**Distance to the site's neighbours, maximum gap near the Fermi level and change in volume per atom of point defects in crystals that contain oxygen, calculated**

The table below lists distance to the site's neighbours, maximum gap near the Fermi level and change in volume per atom for 13 point defects in crystals that contain oxygen. All values were calculated with PBEsol in VASP 6.6.1.

```
crystal     crystal structure                                                             defect  mean distance to neighbours (Å)  max. gap near the Fermi level (eV)  change in volume (%)
MgO                 rock salt                                         Lu-doped, cell of 54 atoms                           2.1812                               4.284                  3.65
ZnSnO3                    R3c                                         In-doped, cell of 40 atoms                           2.1007                               0.949                  2.49
TiO2                     Pnma                                                            12.5% N                           1.8674                               1.318                  2.14
SiGeO4                   Cmmm  Ga-doped, +1% biaxial strain in the (001) plane, cell of 24 atoms                           1.9403                               2.773                  1.96
Rb3NbO8                 I-42m                                          N-doped, cell of 24 atoms                           1.3663                               1.331                  1.08
MgZnO2                     P2                                         Al-doped, cell of 32 atoms                           1.9688                               1.692                  0.81
Sn2SeO3                  R-3m                                         As-doped, cell of 24 atoms                           2.6587                               0.948                  0.79
ScAlO3                    R3c                                         Hf-doped, cell of 40 atoms                           2.1035                               4.763                  0.69
SrTiO3                   P4mm                                         Ga-doped, cell of 30 atoms                           1.9723                               2.231                 −0.03
TiZnO3                    R3c                                         Al-doped, cell of 40 atoms                           1.9304                               2.827                 −0.85
LiTaO3                    R3c                                         Ru-doped, cell of 40 atoms                           1.9508                               1.121                 −0.90
La2Si3N4O3            P-42_1m                                                            16.7% B                           1.5912                               2.461                 −2.56
GeSnO4                 Pmn2_1                                         Si-doped, cell of 24 atoms                           1.8292                               1.347                 −5.23
```

Hf-doped ScAlO3 has the largest maximum gap near the Fermi level in the table, at 4.763 eV. As-doped Sn2SeO3 has the smallest, at 0.948 eV. Knowing the change in volume per atom of a crystal in this table does not help predict its maximum gap near the Fermi level.